**Minimum optical phonon frequency and elastic constant C12 for crystals that contain oxygen**

Listed below are 11 crystals that contain oxygen. For each, the minimum optical phonon frequency and elastic constant C12 were calculated with r2SCAN, using the unnamed code.

| crystal | structure | min. optical phonon at Γ (cm⁻¹) | C12 (GPa) |
|---|---|---|---|
| KLaTi2O6 | Fm-3m | -143.1 | 116.2 |
| In2O | Pn-3m | -85.7 | 50.1 |
| Zn6SnO8 | Fm-3m | 61.4 | 131.0 |
| BaBe3O4 | P-62c | 88.7 | 100.7 |
| Ba2GaSbO6 | P4/mmm | 91.2 | 100.0 |
| Y2ScAlO6 | P-6m2 | 105.2 | 132.9 |
| TiRuO4 | P-42_1m | 105.6 | 243.5 |
| LuScAlBiO6 | R3 | 110.3 | 150.7 |
| ZnGeO3 | R-3 | 132.4 | 169.0 |
| ZnGa2O4 | spinel | 133.6 | 160.9 |
| Al3GaO6 | R-3 | 178.6 | 146.2 |

Among these crystals, the elastic constant C12 is highest for TiRuO4 (243.5 GPa). It is lowest for In2O (50.1 GPa). In most cases, the crystal with the higher elastic constant C12 also has the higher minimum optical phonon frequency. Some pairs break this pattern. TiRuO4 and Al3GaO6 go against this tendency. TiRuO4 has the higher elastic constant C12 of the two (243.5 GPa against 146.2 GPa). Yet its minimum optical phonon frequency is lower (105.6 cm⁻¹ against 178.6 cm⁻¹). KLaTi2O6 is a further exception. Its elastic constant C12 is higher than that of Ba2GaSbO6, at 116.2 GPa against 100.0 GPa. Its minimum optical phonon frequency is nevertheless lower, at -143.1 cm⁻¹ against 91.2 cm⁻¹. A structure with an imaginary phonon frequency is not stable in that form. In the table, such frequencies appear with a negative sign.